### How crystals that contain arsenic compare: density, band gap and mean nearest-neighbour distance

Tblite 0.8.0 was used to compute the density, band gap and mean nearest-neighbour distance of 8 crystals that contain arsenic with GFN1-xTB. The table collects the results.

```
crystal	structure	density (g/cm³)	band gap (eV)	mean nearest-neighbour distance (Å)
AlB6AsN6	Fmm2	2.600	0.000	1.50
GaB4As5	R3m	5.423	0.000	2.09
B4As3P	Cm	4.849	2.117	2.01
B4BiAsP2	Pmm2	5.822	1.131	2.04
B2AsP	Pm	4.232	1.650	2.00
B5As3N2	Imm2	5.075	1.345	1.75
AlB5As3N3	Cm	4.633	0.210	1.74
B3AsP2	Imm2	3.799	1.775	1.99
```

The mean nearest-neighbour distance and the density tend to rise together. Where the mean nearest-neighbour distance is larger, the density is usually higher too. Not every crystal fits. B2AsP has a larger mean nearest-neighbour distance than B5As3N2, 2.00 Å against 1.75 Å. Yet its density is lower, 4.232 g/cm³ against 5.075 g/cm³. A further case involves B3AsP2 and AlB5As3N3. With a mean nearest-neighbour distance of 1.99 Å, B3AsP2 is ahead of AlB5As3N3, which has 1.74 Å. But the density of B3AsP2 comes to 3.799 g/cm³, and that of AlB5As3N3 to 4.633 g/cm³. So the density of B3AsP2 is lower. The density ranges from 2.600 g/cm³ for AlB6AsN6 up to 5.822 g/cm³ for B4BiAsP2.

Keep in mind that a calculated crystal is not always a real one. These results do not show whether each can be made, and some exist only on paper.